Crystals of four elements, calculated mean nearest-neighbour distance, formation energy, effective hole mass and effective electron mass

The following table contains calculated mean nearest-neighbour distance, formation energy, effective hole mass and effective electron mass for 7 crystals of four elements. The calculations used revPBE+D3 as implemented in SIESTA.

| crystal | mean nearest-neighbour distance (Å) | formation energy (eV/atom) | hole mass (mₑ) | electron mass (mₑ) |
|---|---|---|---|---|
| MgCd2Te2Se (P3m1) | 2.7019 | −0.59 | 0.259 | 0.101 |
| Cd3HgTe3S (Imm2) | 2.6616 | −0.34 | 0.220 | 0.067 |
| Mg3Cd4HgSe8 (Pm) | 2.5856 | −0.81 | 0.334 | 0.120 |
| ZnBe2CdTe4 (Cm) | 2.5090 | −0.21 | 0.303 | 0.173 |
| Al4Sb2AsP (Cm) | 2.4853 | −0.35 | 0.232 | 0.358 |
| Zn6Te2SeS3 (P31m) | 2.3840 | −0.66 | 0.328 | 0.172 |
| MgZnSi2O6 (R3) | 1.8470 | −2.36 | 2.946 | 0.349 |

- A larger mean nearest-neighbour distance tends to accompany a smaller effective electron mass, though not in every case.
- MgCd2Te2Se and Cd3HgTe3S are one exception. MgCd2Te2Se has the larger mean nearest-neighbour distance of the two, 2.7019 Å compared with 2.6616 Å, while its effective electron mass, 0.101 mₑ, is larger than that of Cd3HgTe3S, 0.067 mₑ.
- ZnBe2CdTe4 and Al4Sb2AsP differ little in mean nearest-neighbour distance, 2.5090 Å compared with 2.4853 Å, but considerably in effective electron mass, 0.173 mₑ compared with 0.358 mₑ.
- Of the crystals listed, MgCd2Te2Se has the largest mean nearest-neighbour distance (2.7019 Å) and MgZnSi2O6 the smallest (1.8470 Å).